Crystals that contain selenium: density of states near the Fermi level, elastic constant C33, Poisson's ratio and bulk modulus

Calculations with r2SCAN+rVV10, performed in the unnamed plane-wave code, provide the density of states near the Fermi level, elastic constant C33, Poisson's ratio and bulk modulus of the 6 crystals that contain selenium gathered in the following table.

```
crystal   structure  DOS within 0.2 eV of the Fermi level (states/eV per atom)  C33 (GPa)  Poisson's ratio  bulk modulus (GPa)
CaPd5Se      P4/mmm                                                      0.362        180            0.352              127.32
TaSe2      P6_3/mmc                                                      0.766         49            0.267               47.80
GeSeS          P3m1                                                      0.103         31            0.261               39.40
ZnCoSe2       P-4m2                                                      0.072         23            0.239               25.98
TaSe2     CdI2 type                                                      0.512         44            0.216               42.57
Hf3Te5Se         R3                                                      0.105         34            0.201               27.75
```

The highest density of states near the Fermi level in the table belongs to TaSe2 (P6_3/mmc) (0.766 states/eV per atom), and the lowest to ZnCoSe2 (0.072 states/eV per atom). In most cases, a crystal with a higher density of states near the Fermi level than another also has a higher elastic constant C33. Not every pair follows this pattern. Although TaSe2 (P6_3/mmc) has a higher density of states near the Fermi level than CaPd5Se, 0.766 states/eV per atom versus 0.362 states/eV per atom, its elastic constant C33 of 49 GPa is lower than that of CaPd5Se, which is 180 GPa.